# A table of minimum optical phonon frequency, electron mean free path at 300 K and maximum zone-centre phonon frequency without LO shift for crystals of space group P6_3/mmc

Using r2SCAN in the unnamed code, we calculated the minimum optical phonon frequency, electron mean free path at 300 K and maximum zone-centre phonon frequency without LO shift of 9 crystals of space group P6_3/mmc, and the results are listed below. For mean atomic mass, the formula is all that is needed, so this column is not a calculated property.

| crystal | mean atomic mass (u) | min. optical phonon at Γ (cm⁻¹) | electron mean free path at 300 K (nm) | max. phonon at Γ, no LO shift (cm⁻¹) |
|---|---|---|---|---|
| Ti2Ga | 55 | 112 | 1.98 | 305 |
| Ti2AlC | 34 | 100 | 15.67 | 650 |
| Sc2Al | 39 | 94 | 2.16 | 309 |
| Ti2AlB | 33 | 88 | 4.21 | 620 |
| Nb2AlC | 56 | 85 | 9.02 | 634 |
| Ti3GeC2 | 40 | 84 | 9.87 | 676 |
| Ti2SnC | 57 | 71 | 9.91 | 609 |
| Nb2InC | 78 | 68 | 6.58 | 625 |
| Ti2InC | 56 | 67 | 18.37 | 632 |

In most cases, the crystals with a longer electron mean free path at 300 K also show a higher maximum zone-centre phonon frequency without LO shift. Counterexample: Ti2InC, electron mean free path at 300 K 18.37 nm, maximum zone-centre phonon frequency without LO shift 632 cm⁻¹, against Ti3GeC2, electron mean free path at 300 K 9.87 nm, maximum zone-centre phonon frequency without LO shift 676 cm⁻¹. The electron mean free path at 300 K is longer for Ti2InC, the maximum zone-centre phonon frequency without LO shift lower. The table spans electron mean free path at 300 K values from 1.98 nm for Ti2Ga up to 18.37 nm for Ti2InC.